# Transverse speed of sound, elastic constant C12 and mean nearest-neighbour distance of crystals that contain copper

The following table summarizes the transverse speed of sound, elastic constant C12 and mean nearest-neighbour distance of 15 crystals that contain copper, as calculated with MACE 0.3.16 at the MACE-MPA-0 level.

| crystal | structure | transverse speed of sound (km/s) | C12 (GPa) | mean nearest-neighbour distance (Å) |
|---|---|---|---|---|
| Cs3CuO | P6_3/mmc | 1.26 | 6.99 | 3.0690 |
| Th2Cu | I4/mcm | 1.39 | 65.60 | 3.0442 |
| Co3Cu3Sn2 | R-3m | 1.89 | 106.02 | 2.5434 |
| CoCu3Sb2 | P4mm | 1.95 | 89.25 | 2.5872 |
| TiTaCu2Ag | I4mm | 1.96 | 96.90 | 2.7088 |
| NiCu2Hg | P4/mmm | 2.01 | 114.06 | 2.6820 |
| NbCo2Cu | P3m1 | 2.22 | 159.93 | 2.5375 |
| VCuS2 | P-3m1 | 2.26 | 38.28 | 2.4285 |
| Cu5Pt | P-3m1 | 2.29 | 117.40 | 2.5659 |
| Zn4CuO5 | R3m | 2.46 | 104.68 | 1.9941 |
| Ni3Cu4 | I4/mmm | 2.65 | 56.84 | 2.5107 |
| NiCu | P4/mmm | 2.68 | 57.69 | 2.5158 |
| Ba2LaNbCu2O8 | P4/mmm | 3.04 | 96.91 | 2.1724 |
| Co3Cu | P4/mmm | 3.11 | 77.32 | 2.4776 |
| Sc2InCuO4 | P-6m2 | 3.26 | 73.67 | 2.0317 |

Of all entries, NbCo2Cu shows the highest elastic constant C12 (159.93 GPa) and Cs3CuO the lowest (6.99 GPa). Within this set, the elastic constant C12 and the mean nearest-neighbour distance appear to be unrelated. Nearly the same elastic constant C12 is calculated for Co3Cu3Sn2 (106.02 GPa) and Zn4CuO5 (104.68 GPa), while the values of the mean nearest-neighbour distance, 2.5434 Å and 1.9941 Å, are clearly different.